I calculated the distance to the site's neighbours and change in volume per atom of 9 phosphorus-doped crystals with PBEsol, using VASP, and collect the results in the table below.

| crystal | crystal structure | defect | mean distance to neighbours (Å) | change in volume (%) |
|---|---|---|---|---|
| Si2Ge2SnC | P3m1 | P-doped, cell of 24 atoms | 2.27 | 4.06 |
| ScAl5N6 | C2/m | P-doped, cell of 36 atoms | 2.27 | 5.15 |
| InAlN2 | P3m1 | P-doped, cell of 36 atoms | 2.34 | 3.37 |
| Re3MoTe4S4 | R3m | P-doped, cell of 24 atoms | 2.38 | −0.11 |
| Ga5BiAs4 | Imm2 | P-doped, cell of 30 atoms | 2.39 | −0.81 |
| SiGe | R-3m | P-doped, cell of 32 atoms | 2.41 | −0.85 |
| GaInAsN | P3m1 | P-doped, cell of 32 atoms | 2.43 | −0.76 |
| PdTe2 | CdI2 type | P-doped, cell of 27 atoms | 2.45 | −1.25 |
| Mg2ZnCdS4 | Pm | P-doped, cell of 32 atoms | 2.48 | 0.56 |

At 5.15 %, the change in volume per atom of P-doped ScAl5N6 is the largest in the table. The smallest change in volume per atom, −1.25 %, belongs to P-doped PdTe2. Crystals with a larger change in volume per atom tend to have a smaller distance to the site's neighbours, although the trend is not strict.

An exception is P-doped Mg2ZnCdS4: its change in volume per atom of 0.56 % is larger than that of P-doped Ga5BiAs4 (−0.81 %), but its distance to the site's neighbours is larger, 2.48 Å compared with 2.39 Å. The 3 crystals that contain nitrogen have a mean change in volume per atom of 2.59 %, compared with 0.27 % for the remaining ones.